Volume per atom and lattice parameter b of crystals of space group Pbcn

The table gives the volume per atom and lattice parameter b calculated for 7 crystals of space group Pbcn. The calculations were performed with the chgnet package at the CHGNet 0.3.0 level.

```
crystal	volume per atom (Å³)	b (Å)
Mo2C	12.61	6.0186
SnO2	12.38	5.8155
ZrO2	13.04	5.9159
TiO2	10.55	5.5863
GeO2	9.53	5.4019
MgF2	11.17	5.6423
ZnF2	12.04	5.8145
```

Among the crystals considered, ZrO2 has the largest volume per atom, at 13.04 Å³, while the smallest volume per atom, 9.53 Å³, is obtained for GeO2. A larger lattice parameter b is generally accompanied by a larger volume per atom, although the trend is not strict. Contrary to this tendency, Mo2C has a larger lattice parameter b than ZrO2 (6.0186 Å against 5.9159 Å), while its volume per atom is smaller (12.61 Å³ against 13.04 Å³).